### Calculated minimum direct gap, ionisation energy and mean nearest-neighbour distance of films that contain oxygen

Calculations with PW91 in SIESTA 5.4.2 were carried out for 12 films that contain oxygen, and the resulting minimum direct gap, ionisation energy and mean nearest-neighbour distance are collected below.

```
crystal,crystal structure,film,minimum direct gap (eV),ionisation energy (eV),mean nearest-neighbour distance (Å)
Lu2Sc2SO5(001),–,"12 Å, S at the surface",1.594,5.645,2.1748
LuScO3(001),–,"12 Å, O at the surface",3.866,5.946,2.1136
Mg2ZnO3(001),Immm,18.1 Å,1.528,4.104,2.0978
SnO2(100),rutile,9.6 Å,1.075,7.800,2.0845
TaInO4(010),P2/c,17.4 Å,2.943,6.995,1.9717
ZnO(10-10),wurtzite,11.2 Å,1.107,5.954,1.9494
MgZnO2(11-20),P3m1,6.6 Å,2.302,5.822,1.9388
BaO2(001),I4/mmm,13.8 Å,2.494,4.195,1.9114
TiO2(001),P4_2/mnm,4.4 Å,1.399,5.239,1.8812
Al2O3(100),C2/m,17.4 Å,4.455,7.014,1.8043
GeO2(0001),P3_121,9.6 Å,3.302,8.148,1.7772
ZrSiO4(110),F-43m,11.7 Å,1.168,5.410,1.6924
```

For the crystals listed, the mean nearest-neighbour distance shows no clear dependence on the ionisation energy. At the ends of the range of the mean nearest-neighbour distance stand Lu2Sc2SO5(001) (2.1748 Å) and ZrSiO4(110) (1.6924 Å).